Maximum atomic spin moment and maximum gap near the Fermi level for a set of point defects in crystals that contain magnesium

The maximum atomic spin moment and maximum gap near the Fermi level given here for 8 point defects in crystals that contain magnesium are calculated values (PBE0@PBE, GPAW). Structural relaxation was carried out beforehand with PBEsol.

| crystal | crystal structure | defect | max. spin moment of an atom (μB) | max. gap near the Fermi level (eV) |
|---|---|---|---|---|
| Sr2MgH6 | P-3m1 | H vacancy, cell of 26 atoms | 0.04 | 1.9 |
| Mg3B2O6 | Pnnm | 12.5% Hg | 0.29 | 3.9 |
| MgSiN2 | I-42d | Mg vacancy, cell of 31 atoms | 0.16 | 2.4 |
| Mg4AsCl5 | P-62m | S-doped, cell of 30 atoms | 0.19 | 3.0 |
| Mg2NCl | R-3m | Mg vacancy, cell of 27 atoms | 0.16 | 3.0 |
| Mg2HfSiO6 | R3 | Sb-doped, cell of 40 atoms | 0.22 | 3.0 |
| MgSO4 | Pnma | 3.12% N | 0.27 | 4.3 |
| BaLi2MgAsPO8 | P3 | 16.7% Hg | 0.32 | 3.2 |

Crystals with a larger maximum atomic spin moment tend to have a larger maximum gap near the Fermi level, although not without exception. An exception is BaLi2MgAsPO8 with 16.7% Hg: its maximum atomic spin moment is larger than that of MgSO4 with 3.12% N (0.32 μB against 0.27 μB), yet its maximum gap near the Fermi level is smaller (3.2 eV against 4.3 eV).